The table lists the density, formation energy and mean nearest-neighbour distance of 16 crystals of three elements, calculated with r2SCAN in VASP. The column for mean atomic mass followed from the composition alone and did not depend on the calculations.

| crystal | mean atomic mass (u) | density (g/cm³) | formation energy (eV/atom) | mean nearest-neighbour distance (Å) |
|---|---|---|---|---|
| ZrSiO4 (P-4m2) | 31 | 4.9 | -2.82 | 1.87 |
| CsAsF6 (R-3) | 40 | 4.0 | -2.67 | 1.92 |
| HfWO4 (P-42_1m) | 71 | 9.9 | -2.81 | 1.99 |
| CoPtSi4 (R-3m) | 61 | 7.2 | -0.42 | 2.32 |
| Sc2TeO2 (I4/mmm) | 50 | 5.1 | -3.03 | 2.34 |
| TiNiSi2 (Pmn2_1) | 41 | 5.3 | -0.54 | 2.40 |
| CdAsP (I2_12_12_1) | 73 | 5.1 | -0.14 | 2.43 |
| Mg3Pd3P4 (P-43m) | 52 | 4.6 | -0.41 | 2.46 |
| TaNbP2 (C2) | 84 | 8.8 | -1.06 | 2.53 |
| Ga5Sb3As2 (R3m) | 86 | 5.4 | -0.28 | 2.53 |
| Ge5Sn4Pb (R3m) | 105 | 5.9 | 0.11 | 2.62 |
| InAu2Sb3 (P3m1) | 146 | 8.1 | 0.00 | 2.72 |
| TiAuPd (Cmmm) | 117 | 12.1 | -0.61 | 2.73 |
| Ge2SnSe3 (P4/mmm) | 83 | 5.8 | -0.20 | 2.82 |
| Y4As2Se3 (P-6m2) | 82 | 4.9 | -1.69 | 2.83 |
| Hg2TeS (P4/mmm) | 140 | 9.3 | 0.01 | 2.92 |

A higher formation energy was, as a rule, accompanied by a higher mean atomic mass. The tendency did not hold for CdAsP compared with TiAuPd: with a higher formation energy (-0.14 eV/atom against -0.61 eV/atom), CdAsP had a lower mean atomic mass, 73 u against 117 u. The highest formation energy in the table was found for Ge5Sn4Pb, at 0.11 eV/atom, and the lowest for Sc2TeO2, at -3.03 eV/atom. For the 3 crystals that contain oxygen, the mean formation energy came to -2.89 eV/atom. For the remaining crystals it came to -0.61 eV/atom.